**Crystals of two elements and their minimum optical phonon frequency, band gap and volume per atom**

We calculated the minimum optical phonon frequency, band gap and volume per atom of 8 crystals of two elements with PBEsol+D3(BJ), using VASP. The results are given in the table.

```
crystal     structure  min. optical phonon at Γ (cm⁻¹)  band gap (eV)  volume per atom (Å³)
InSb         wurtzite                               23          0.000                33.450
GaSe         P6_3/mmc                               26          0.805                23.066
TeO3             R-3c                              199          1.410                11.387
AlP          wurtzite                               94          1.801                19.987
K2Te     antifluorite                              118          2.295                41.531
La2O3           P-3m1                              109          3.779                15.538
BN           wurtzite                              469          4.924                 5.822
Al2O3            R-3c                              308          6.217                 8.436
```

The highest minimum optical phonon frequency in the table is that of BN, 469 cm⁻¹. The lowest is that of InSb, 23 cm⁻¹. There is a tendency for the minimum optical phonon frequency to increase with the band gap. For La2O3 and TeO3 the order is not as expected. La2O3 has a larger band gap (3.779 eV against 1.410 eV) and a lower minimum optical phonon frequency (109 cm⁻¹ against 199 cm⁻¹).